For 20 crystals that contain copper, the table gives the density, volume per atom and density of states near the Fermi level obtained from PBE calculations in VASP 6.6.1. Unlike the other columns, the mean atomic mass comes from the formula rather than from the calculations. Densities here may be slightly too low, since PBE usually gives volumes slightly larger than measured.

| crystal | structure | density (g/cm³) | volume per atom (Å³) | DOS within 0.2 eV of the Fermi level (states/eV per atom) | mean atomic mass (u) |
|---|---|---|---|---|---|
| Al4Cu | C2/m | 3.691 | 15.43 | 0.4 | 34.3 |
| Al4CuRh | Cmmm | 4.533 | 16.75 | 0.4 | 45.7 |
| BaCaCu2O4 | Amm2 | 5.001 | 15.29 | 0.2 | 46.1 |
| AlCu | Pmmn | 5.483 | 13.71 | 0.3 | 45.3 |
| Y3ScCu4 | Im-3m | 5.817 | 20.19 | 0.7 | 70.7 |
| V2AlCu | P3m1 | 5.840 | 13.68 | 1.0 | 48.1 |
| BaCoCuAs2 | I-4m2 | 6.537 | 20.81 | 0.8 | 81.9 |
| Al2Ni3Cu | P-6m2 | 6.785 | 11.98 | 0.5 | 48.9 |
| AlNiCu2 | Cmmm | 7.202 | 12.26 | 0.5 | 53.2 |
| Al3Cu3WMo | Pmm2 | 8.124 | 14.09 | 0.5 | 68.9 |
| CoCu5 | P4/mmm | 8.820 | 11.82 | 0.6 | 62.8 |
| Cu3Ag3Sn2 | R3m | 9.099 | 17.15 | 0.2 | 94.0 |
| CuAg5Sb2 | Pmm2 | 9.180 | 19.14 | 0.3 | 105.8 |
| CuAg2Sn | Pmm2 | 9.222 | 17.92 | 0.3 | 99.5 |
| InCuAg2 | Pmm2 | 9.324 | 17.55 | 0.3 | 98.5 |
| NiCu2AuSn2 | I4mm | 10.087 | 17.02 | 0.4 | 103.4 |
| Ti2Cu3RuW2 | I4mm | 10.800 | 14.51 | 0.8 | 94.4 |
| Cu4AgPt | Cm | 11.300 | 13.65 | 0.3 | 92.9 |
| InCuAu2Bi | P3m1 | 11.884 | 21.83 | 0.4 | 156.3 |
| CuPt | P4/mmm | 15.463 | 13.89 | 0.9 | 129.3 |

The density ranges from 3.691 g/cm³ for Al4Cu to 15.463 g/cm³ for CuPt. Taken over the whole table, a higher mean atomic mass is mostly found together with a higher density. With a density of 11.300 g/cm³, Cu4AgPt exceeds CuAg5Sb2 (9.180 g/cm³) in this respect, yet the mean atomic mass of Cu4AgPt, 92.9 u, is lower than that of CuAg5Sb2, 105.8 u. Compared with Cu4AgPt, CuAg5Sb2 has heavier atoms but a lower density, since they take up more room (19.14 Å³ against 13.65 Å³ per atom). Also at odds with the tendency are Al2Ni3Cu and Y3ScCu4. With 6.785 g/cm³ against 5.817 g/cm³, Al2Ni3Cu has the higher density, while its mean atomic mass is lower (48.9 u compared with 70.7 u for Y3ScCu4). More room per atom explains the result. With a volume per atom of 20.19 Å³ against 11.98 Å³ for Al2Ni3Cu, Y3ScCu4 is less dense even though its atoms are heavier. Of the entries, 7 contain aluminium, and their mean density is 5.951 g/cm³, compared with 9.426 g/cm³ for the remaining crystals.